## Crystals with the rock-salt structure: maximum zone-centre phonon frequency without LO shift, density and lattice parameter a

Below you'll find maximum zone-centre phonon frequency without LO shift, density and lattice parameter a for 6 crystals with the rock-salt structure. These are calculated values (PBEsol+D3, run in SIESTA). The mean atomic mass column comes straight from the formula, not from the calculations.

| crystal | max. phonon at Γ, no LO shift (cm⁻¹) | density (g/cm³) | a (Å) | mean atomic mass (u) |
|---|---|---|---|---|
| AlN | 489 | 4.127 | 4.0406 | 20.5 |
| KCl | 139 | 2.028 | 6.2498 | 37.3 |
| ZnO | 308 | 7.191 | 4.2204 | 40.7 |
| AgCl | 138 | 6.022 | 5.4069 | 71.7 |
| CsF | 122 | 4.880 | 5.9130 | 76.0 |
| CsCl | 102 | 3.433 | 6.8804 | 84.2 |

The largest lattice parameter a here belongs to CsCl, at 6.8804 Å. The smallest lattice parameter a belongs to AlN, at 4.0406 Å. Crystals with a larger lattice parameter a mostly have a lower maximum zone-centre phonon frequency without LO shift, though not in every case. KCl doesn't fit that tendency. Its lattice parameter a is larger than that of AgCl (6.2498 Å against 5.4069 Å), yet its maximum zone-centre phonon frequency without LO shift is higher (139 cm⁻¹ against 138 cm⁻¹). The mean lattice parameter a is 6.1790 Å among the 3 crystals that contain chlorine and 4.7247 Å among the remaining ones.